# Results for crystals that contain nitrogen: mean nearest-neighbour distance, band gap and minimum optical phonon frequency

The table below lists the mean nearest-neighbour distance, band gap and minimum optical phonon frequency of 15 crystals that contain nitrogen, calculated with r2SCAN+D3(BJ) in the unnamed plane-wave code.

| crystal | structure | mean nearest-neighbour distance (Å) | band gap (eV) | min. optical phonon at Γ (cm⁻¹) |
|---|---|---|---|---|
| Sr2SiGeN4 | I-4 | 1.977 | 4.054 | 135.8 |
| ScInN2 | Pmn2_1 | 2.106 | 1.906 | 99.8 |
| Na2C2SN2O | Pm | 1.536 | 4.366 | 52.0 |
| Sc3In2N5 | I4/mmm | 2.236 | 0.675 | 113.5 |
| H3C8NOF2 | P2_1/c | 1.221 | 1.108 | 42.6 |
| Zn2GeSnN4 | Pc | 1.923 | 1.331 | 107.6 |
| H10C14SNO | P2_1/c | 1.174 | 1.302 | 30.0 |
| AlN | wurtzite | 1.882 | 4.963 | 249.6 |
| Sc2InN3 | P-3m1 | 2.252 | 1.403 | 127.2 |
| InBAsN | P-6m2 | 2.003 | 0.000 | 29.7 |
| Mg2SiGeN4 | I-4 | 1.845 | 4.087 | 277.6 |
| YSc2GaN4 | I4/mmm | 2.170 | 0.886 | −168.4 |
| CuBC4N4 | P-43m | 1.271 | 3.475 | 77.6 |
| H13C14S2N2 | P-1 | 1.199 | 0.902 | 32.7 |
| GaN | wurtzite | 1.940 | 2.412 | 142.2 |

The table shows a tendency for the band gap to be larger in crystals whose minimum optical phonon frequency is higher. The comparison of Sc2InN3 with Na2C2SN2O departs from the trend: the minimum optical phonon frequency is 127.2 cm⁻¹ for Sc2InN3 and 52.0 cm⁻¹ for Na2C2SN2O, but the band gap is 1.403 eV and 4.366 eV, so Sc2InN3 has the smaller value.

A mean minimum optical phonon frequency of 173.7 cm⁻¹ is found for the 3 crystals that contain germanium, compared with 69.0 cm⁻¹ for the rest. Of all entries, Mg2SiGeN4 shows the highest minimum optical phonon frequency and YSc2GaN4 the lowest, with values of 277.6 cm⁻¹ and −168.4 cm⁻¹. In the phonon table, negative frequencies denote imaginary modes. An imaginary mode shows that the structure is not stable in this form.